### Computed values of change in volume per atom, distance to the site's neighbours and maximum gap near the Fermi level for aluminium-doped crystals

This table contains 13 aluminium-doped crystals together with their change in volume per atom, distance to the site's neighbours and maximum gap near the Fermi level. None of the values were taken from elsewhere, since I calculated all of them with PBEsol in the unnamed plane-wave code.

```
crystal	crystal structure	defect	change in volume (%)	mean distance to neighbours (Å)	max. gap near the Fermi level (eV)
SiGe	R3m	Al-doped, +0.5% biaxial strain in the (0001) plane, cell of 32 atoms	0.340	2.438	0.297
Pb3O4	Pbam	Al-doped, cell of 28 atoms	-5.934	1.999	0.634
Mg2AsI	P3m1	Al-doped, −0.75% biaxial strain in the (0001) plane, cell of 36 atoms	0.252	2.422	0.805
Ga2InN3	Cm	Al-doped, cell of 24 atoms	-3.165	1.927	0.973
MgZn2O3	I-4m2	Al-doped, −2.4% biaxial strain in the (001) plane, cell of 30 atoms	-0.117	1.791	1.270
TiSiC2	R3m	Al-doped, cell of 28 atoms	1.171	2.042	1.287
MnSi2O5	C2/c	Al-doped, cell of 32 atoms	2.097	1.745	1.405
MgZn2Te3	Imm2	Al-doped, cell of 30 atoms	1.496	2.673	1.441
Zr3Ti2Pb5O15	Cm	Al-doped, cell of 25 atoms	-0.635	1.851	1.515
Ga2S3	P6_1	Al-doped, cell of 30 atoms	-0.026	2.270	1.799
SiC	wurtzite	Al-doped, −0.75% biaxial strain in the (0001) plane, cell of 36 atoms	0.569	1.971	1.976
MgZnO2	Pmc2_1	Al-doped, cell of 32 atoms	0.213	1.802	1.990
LaGaO3	R-3c	Al-doped, cell of 40 atoms	-0.966	1.913	3.953
```

I could not find any clear relation between the distance to the site's neighbours and the change in volume per atom in this table. I split the table into the 4 crystals that contain silicon and the rest. The first group has a mean change in volume per atom of 1.044 %, the second one of -0.987 %. The change in volume per atom ranges from -5.934 % for Al-doped Pb3O4 to 2.097 % for Al-doped MnSi2O5.